Crystals that contain arsenic: elastic constant C33, elastic constant C11 and density

This table collects elastic constant C33, elastic constant C11 and density for 13 crystals that contain arsenic, each calculated with PET-OMAD-S in UPET.

| crystal | C33 (GPa) | C11 (GPa) | density (g/cm³) |
|---|---|---|---|
| K4ZnAs2 (R-3m) | 37.5 | 27.4 | 2.483 |
| BSi2As (I-42d) | 175.2 | 182.3 | 3.663 |
| Ga5SbAs4 (I-4m2) | 90.7 | 112.3 | 5.370 |
| Ga4In3As7 (R3m) | 115.3 | 102.4 | 5.421 |
| In4SbAs2P (R3m) | 97.2 | 86.9 | 5.454 |
| GaIn4As5 (R3m) | 102.3 | 92.7 | 5.519 |
| Ga3As2N (P3m1) | 172.7 | 126.5 | 5.524 |
| Ga2In3Sb4As (R3m) | 87.9 | 77.9 | 5.628 |
| AlIn6As2P5 (I4mm) | 73.7 | 124.3 | 5.808 |
| HgPbAsBr (R3m) | 14.3 | 30.9 | 6.647 |
| Zn4HgAs3 (P4/mmm) | 47.9 | 82.0 | 7.257 |
| Bi4SbAs3 (R3m) | 49.6 | 84.6 | 8.512 |
| Mo2AsN (P-6m2) | 535.4 | 380.4 | 9.239 |

Across these crystals, knowing the density says little about the elastic constant C33. Mo2AsN and K4ZnAs2 mark the two ends of the range in density, with 9.239 g/cm³ and 2.483 g/cm³.